For 10 crystals that contain sulfur, we calculated elastic constant C33 and minimum direct gap with r2SCAN+D3(BJ)-ATM as implemented in the unnamed plane-wave code, and the results are collected below.

| crystal | structure | C33 (GPa) | minimum direct gap (eV) |
|---|---|---|---|
| SnSeS | P3m1 | 25.27 | 1.78 |
| GeSeS | P3m1 | 28.08 | 1.03 |
| GaS | R-3m | 33.48 | 2.11 |
| HfTiS4 | P-3m1 | 36.36 | 0.72 |
| ZrTiS4 | P-3m1 | 37.22 | 0.67 |
| WMoSe2S2 | P-6m2 | 43.44 | 1.15 |
| MoSeS | P-6m2 | 43.80 | 0.82 |
| WSeS | P-6m2 | 44.41 | 0.95 |
| Mg2SeS | P-4m2 | 69.06 | 3.52 |
| Zn2SeS | P-4m2 | 100.17 | 2.21 |

The minimum direct gap and the elastic constant C33 appear to vary independently across this table.